Listed here are 10 films with (11-20) faces together with their work function, density of states near the Fermi level and surface energy. The values come from PBE calculations run in CP2K.

```
crystal         crystal structure   film  work function (eV)  DOS within 0.2 eV of the Fermi level (states/eV per atom)  surface energy (J/m²)
AuPd(11-20)                  R-3m  4.3 Å               5.015                                                       1.15                  1.344
CoPtSi4(11-20)               R-3m  5.8 Å               4.918                                                       0.46                  1.405
IrRu(11-20)                  R-3m  5.4 Å               4.815                                                       1.25                  2.957
VWN2(11-20)                 P-6m2  8.5 Å               4.532                                                       0.42                  2.536
ZrNbSi2(11-20)               R-3m  3.7 Å               4.241                                                       0.55                  1.800
TaC(11-20)               P6_3/mmc  7.4 Å               4.132                                                       0.55                  2.471
Hf2PN(11-20)                 R-3m  5.1 Å               4.078                                                       0.36                  1.678
TiVC2(11-20)                 R-3m  6.0 Å               4.067                                                       0.48                  3.232
NbN(11-20)              NiAs type  6.0 Å               3.761                                                       0.67                  2.494
HfWC(11-20)                  P3m1  7.8 Å               3.451                                                       0.70                  2.981
```

The surface energy does not follow the density of states near the Fermi level in any clear way across this set.